The table below lists 16 crystals that contain yttrium with their effective electron mass, band gap and formation energy, all calculated with PBE in SIESTA.

| crystal | electron mass (mₑ) | band gap (eV) | formation energy (eV/atom) |
|---|---|---|---|
| YAl2Ga2InN6 (Cm) | 0.18 | 1.488 | -0.8561 |
| YGaN2 (P3m1) | 0.18 | 1.129 | -0.9997 |
| Y3In2N5 (R-3m) | 0.49 | 1.454 | -1.1177 |
| YAlN2 (Ima2) | 0.26 | 1.498 | -1.3748 |
| YSc4Al2N7 (C2/m) | 0.29 | 0.391 | -1.7997 |
| Y2AlBiO6 (Fm-3m) | 0.56 | 0.420 | -2.2600 |
| SrY2SnO6 (R32) | 0.43 | 1.341 | -2.7106 |
| Y2NbBiO7 (Imma) | 0.76 | 2.118 | -2.7823 |
| Y2TaBiO7 (Imma) | 0.76 | 2.171 | -2.8556 |
| LaYMgO4 (I4mm) | 0.57 | 2.854 | -3.1850 |
| Y2Si2O7 (C2/m) | 0.53 | 4.879 | -3.1932 |
| Y4Hf2TiSnO14 (C2/m) | 1.71 | 2.990 | -3.2756 |
| Y4Hf3SnO14 (R-3m) | 0.61 | 3.480 | -3.3226 |
| LuYO3 (R32) | 0.42 | 4.327 | -3.5607 |
| LuYSc2O6 (P-6m2) | 0.91 | 3.000 | -3.6051 |
| YScO3 (R32) | 2.01 | 4.299 | -3.6608 |

- A close match in formation energy does not mean a close effective electron mass. Y4Hf2TiSnO14 and Y4Hf3SnO14 have -3.2756 eV/atom and -3.3226 eV/atom, but 1.71 mₑ and 0.61 mₑ.
- There is a tendency for the effective electron mass to be smaller where the formation energy is higher.
- The trend breaks for Y2NbBiO7 and LuYO3. Although Y2NbBiO7 has the higher formation energy of the two (-2.7823 eV/atom and -3.5607 eV/atom), its effective electron mass is larger, at 0.76 mₑ against 0.42 mₑ.